This table gives calculated volume per atom and density for 10 crystals of two elements. The calculations used PET-OMat-S and were run in UPET. Unlike the other columns, the mean atomic mass is derived from the formula rather than from the calculations.

| crystal | volume per atom (Å³) | mean atomic mass (u) | density (g/cm³) |
|---|---|---|---|
| CdC6 (P6/mmm) | 18.8 | 26.35 | 2.331 |
| GaN (P6_3/mmc) | 11.6 | 41.87 | 5.982 |
| Si2Ge (C2/m) | 21.4 | 42.93 | 3.334 |
| Ti3Cu (Cu3Au type) | 15.7 | 51.79 | 5.484 |
| SiGe3 (Cm) | 22.9 | 61.49 | 4.462 |
| Ru4Mo (P-6m2) | 14.2 | 100.05 | 11.734 |
| ReSb4 (P-1) | 27.1 | 134.65 | 8.259 |
| AuPd (Fd-3m) | 16.7 | 151.69 | 15.071 |
| Hf2Ag (I4/mmm) | 20.7 | 154.95 | 12.403 |
| Pt3Sn (P6_3/mmc) | 16.7 | 175.99 | 17.478 |

Among these crystals, Pt3Sn shows the highest density (17.478 g/cm³), while CdC6 shows the lowest (2.331 g/cm³). There is a general tendency for the density to be higher when the mean atomic mass is higher.

Against this tendency, the density of SiGe3 is lower than that of GaN, 4.462 g/cm³ as opposed to 5.982 g/cm³, even though SiGe3 has the higher mean atomic mass of the two (61.49 u as opposed to 41.87 u). Volume per atom explains why SiGe3 is less dense than GaN even with heavier atoms. The values are 22.9 Å³ for SiGe3 and 11.6 Å³ for GaN.